# Crystals of space group Cm, with calculated transverse speed of sound, bulk modulus, estimated Vickers hardness and density

The table below lists transverse speed of sound, bulk modulus, estimated Vickers hardness and density for 17 crystals of space group Cm, calculated with PET-OMat-S in UPET 0.3.1.

| crystal | transverse speed of sound (km/s) | bulk modulus (GPa) | estimated Vickers hardness (GPa) | density (g/cm³) |
|---|---|---|---|---|
| Ga3In2Sb4As | 2.1 | 42.6 | 3.7 | 5.341 |
| In6As5P | 2.3 | 49.2 | 4.1 | 5.202 |
| AlIn6Sb2As5 | 2.2 | 46.0 | 3.7 | 5.188 |
| SiGe8SnC2 | 3.0 | 71.0 | 7.1 | 5.165 |
| AlGaInSb3 | 2.2 | 42.3 | 3.5 | 4.970 |
| Al2GaIn2Sb5 | 2.2 | 42.8 | 3.5 | 4.911 |
| Al5Ga6InSb9As3 | 2.5 | 48.0 | 4.4 | 4.764 |
| AlGa3Sb2P2 | 2.8 | 56.4 | 5.4 | 4.457 |
| Si5Ge3SnC3 | 4.0 | 104.9 | 10.4 | 4.332 |
| Al2Ga3As4P | 3.1 | 65.4 | 6.1 | 4.271 |
| Al3Ga2InAs5P | 3.0 | 63.4 | 5.7 | 4.261 |
| Al5InAs2N4 | 3.2 | 112.3 | 6.7 | 4.211 |
| Si2GeC2 | 5.4 | 155.6 | 18.1 | 4.060 |
| Si7Ge2SnC2 | 3.9 | 90.5 | 8.2 | 3.729 |
| InB5P6 | 4.9 | 121.7 | 12.9 | 3.559 |
| Al4In2P5N | 3.3 | 77.2 | 5.4 | 3.397 |
| Al4As3P | 3.6 | 68.9 | 6.3 | 3.307 |

Of all entries, Si2GeC2 has the highest transverse speed of sound (5.4 km/s) and Ga3In2Sb4As the lowest (2.1 km/s). The data show that a higher bulk modulus is usually found alongside a higher transverse speed of sound. Si7Ge2SnC2 and Al5InAs2N4 do not follow the tendency. The transverse speed of sound is 3.9 km/s for Si7Ge2SnC2 and 3.2 km/s for Al5InAs2N4, so higher for Si7Ge2SnC2, while the bulk modulus of Si7Ge2SnC2 (90.5 GPa) is lower than that of Al5InAs2N4 (112.3 GPa). The mean transverse speed of sound is 2.3 km/s among the 6 crystals that contain antimony and 3.6 km/s among the remainder.